**Computed transverse speed of sound, shear modulus, formation energy and volume per atom for a set of crystals that contain gallium**

For 9 crystals that contain gallium, the transverse speed of sound, shear modulus, formation energy and volume per atom listed here were calculated with PET-OMAD-S+D3(BJ), using UPET.

| crystal | structure | transverse speed of sound (km/s) | shear modulus (GPa) | formation energy (eV/atom) | volume per atom (Å³) |
|---|---|---|---|---|---|
| YSc2GaN4 | Cmmm | 4.651 | 121.64 | −1.6160 | 11.243 |
| AlGaInN3 | Cm | 3.732 | 81.04 | −0.7391 | 12.061 |
| YGaIn4N6 | P-3m1 | 3.292 | 87.20 | −0.3156 | 12.071 |
| Al2Ga3As2P3 | R3m | 3.160 | 40.63 | −0.3713 | 20.643 |
| AlGaInP3 | Cm | 3.052 | 37.20 | −0.3285 | 21.303 |
| Al3Ga2InAs3P3 | Cm | 2.955 | 36.37 | −0.3338 | 21.688 |
| AlGaInAs3 | Cm | 2.458 | 30.73 | −0.2428 | 23.733 |
| AlGa3BiAs3 | Amm2 | 2.231 | 28.88 | −0.1458 | 23.971 |
| AlGaInSb3 | Cm | 2.100 | 23.83 | −0.0231 | 29.551 |

Between AlGaInSb3 and YSc2GaN4 lies the full spread in transverse speed of sound, from 2.100 km/s to 4.651 km/s. Here the ranking by volume per atom is a precise inversion of the ranking by transverse speed of sound. Down the series AlGaInN3 3.732 km/s, AlGaInP3 3.052 km/s, AlGaInAs3 2.458 km/s, AlGaInSb3 2.100 km/s, the transverse speed of sound falls at each step.